Crystals of space group Cm, density of states near the Fermi level, formation energy and volume per atom

I calculated the density of states near the Fermi level, formation energy and volume per atom of 11 crystals of space group Cm with vdW-DF-C09, using SIESTA, and collected the results in the table below.

```
crystal     DOS within 0.2 eV of the Fermi level (states/eV per atom)  formation energy (eV/atom)  volume per atom (Å³)
LaScTi2O6                                                         0.4                     −3.3856                 11.92
TiWN                                                              0.4                     −1.1692                 11.97
LaTi2SbO6                                                         0.2                     −2.9316                 12.16
HfWN                                                              0.3                     −1.0688                 13.39
ZrWN                                                              0.3                     −1.0630                 13.64
Ti2FeSeS3                                                         0.6                     −1.3261                 15.52
Ni3Sn3Sb                                                          0.4                     −0.1815                 17.95
Ti2FeTe3Se                                                        1.1                     −0.5902                 21.85
Ti2TeSe2S                                                         0.3                     −1.2253                 21.88
SbAsTe2S                                                          0.1                     −0.0116                 27.19
InSbTe2S                                                          0.5                     −0.0641                 28.36
```

In this table Ti2FeTe3Se reaches the highest density of states near the Fermi level, 1.1 states/eV per atom, while SbAsTe2S has the lowest density of states near the Fermi level, 0.1 states/eV per atom. The density of states near the Fermi level and the volume per atom do not follow each other in any clear way here. I split the table into the 3 crystals that contain selenium and the others. The mean density of states near the Fermi level is 0.7 states/eV per atom for the first group and 0.3 states/eV per atom for the second.